**Calculated degree of spin polarisation near the Fermi level and maximum atomic spin moment for crystals of three elements**

This table covers 10 crystals of three elements. Its columns hold the degree of spin polarisation near the Fermi level and maximum atomic spin moment, which we obtain from LDA calculations in VASP 6.6.1. The structures come from an earlier relaxation with PBEsol.

```
crystal   structure  degree of spin polarisation (%)  max. spin moment of an atom (μB)
MgCrO2         R-3m                             45.4                              1.96
MgFeO2         R-3m                            100.0                              3.51
MgCuO2         R-3m                            100.0                              0.58
FeCo2Ni3       C2/m                             70.8                              2.53
Fe3NiN        Pm-3m                             43.4                              1.77
MgCoO2         R-3m                            100.0                              2.53
InFe3Ir4       Pmmm                             24.9                              2.90
TiCrSe2       P-3m1                             10.9                              2.81
InFe3Rh4       Pmmm                             77.5                              3.05
InFe3Cu4       Pmmm                             72.0                              2.44
```

On average, the degree of spin polarisation near the Fermi level is 86.3 % for the 4 crystals that contain oxygen and 49.9 % for the others. In this table, the maximum atomic spin moment and the degree of spin polarisation near the Fermi level show no clear relation.